Using VASP with PBEsol, we calculated the formation energy, density and volume per atom of 8 crystals of space group Pm, and the results are collected in the table. Mean atomic mass is not a calculated result but follows from the chemical formula.

| crystal | mean atomic mass (u) | formation energy (eV/atom) | density (g/cm³) | volume per atom (Å³) |
|---|---|---|---|---|
| Al4SeS3 | 35.4 | -0.751 | 2.50 | 23.5 |
| Al5Ga2In3As10 | 68.4 | -0.321 | 4.66 | 24.4 |
| Mg2ZnCdTeSO2 | 52.3 | -1.264 | 4.69 | 18.5 |
| GaIn5Sb3P3 | 91.8 | -0.093 | 5.29 | 28.8 |
| ScGa3N4 | 38.8 | -0.859 | 5.34 | 12.1 |
| Zn2AlGa2InO8 | 38.6 | -1.941 | 5.84 | 11.0 |
| CaCdBi4O12 | 65.6 | -1.101 | 7.57 | 14.4 |
| Hf3Pt4Si | 168.0 | -0.974 | 16.02 | 17.4 |

Among all entries, GaIn5Sb3P3 shows the largest volume per atom (28.8 Å³) and Zn2AlGa2InO8 the smallest (11.0 Å³). Across the table, formation energy mostly increases along with volume per atom, so a larger volume per atom tends to mean a higher formation energy. Mg2ZnCdTeSO2 and ScGa3N4 run against this tendency: Mg2ZnCdTeSO2 has the larger volume per atom of the two (18.5 Å³ against 12.1 Å³), yet its formation energy is lower (-1.264 eV/atom against -0.859 eV/atom).